## Elastic constant C11, shear modulus and elastic constant C13 across crystals that contain caesium

Here you will find 8 crystals that contain caesium, each with its elastic constant C11, shear modulus and elastic constant C13 as calculated in UPET 0.3.1 at the PET-MAD-S 1.6 level.

```
crystal     structure  C11 (GPa)  shear modulus (GPa)  C13 (GPa)
Cs3RbI2Br2       R-3m      16.39                  5.0       8.41
CsTlCl2         P-3m1      21.81                  6.6      13.85
Cs2IBr         P4/mmm      27.28                  8.6       5.50
Cs3K2Cl5       P4/mmm      43.51                  8.6       6.85
CsKF2          P4/mmm      41.14                 11.3       9.78
Cs2GeSnBr6     P4/mmm      45.96                 11.5      10.00
Cs2CuBiBr6     P4/mmm      51.15                 11.5      16.83
CsLiTeO4          I-4      54.14                 11.8      16.85
```

In general, where the shear modulus is higher, the elastic constant C11 is higher too, with some exceptions. CsKF2 and Cs3K2Cl5 go against this: CsKF2 has a shear modulus of 11.3 GPa and Cs3K2Cl5 one of 8.6 GPa, but the elastic constant C11 is 41.14 GPa for CsKF2 and 43.51 GPa for Cs3K2Cl5, so that of CsKF2 is lower. Looking at the shear modulus, Cs3RbI2Br2 is at the low end of the table with 5.0 GPa and CsLiTeO4 at the high end with 11.8 GPa.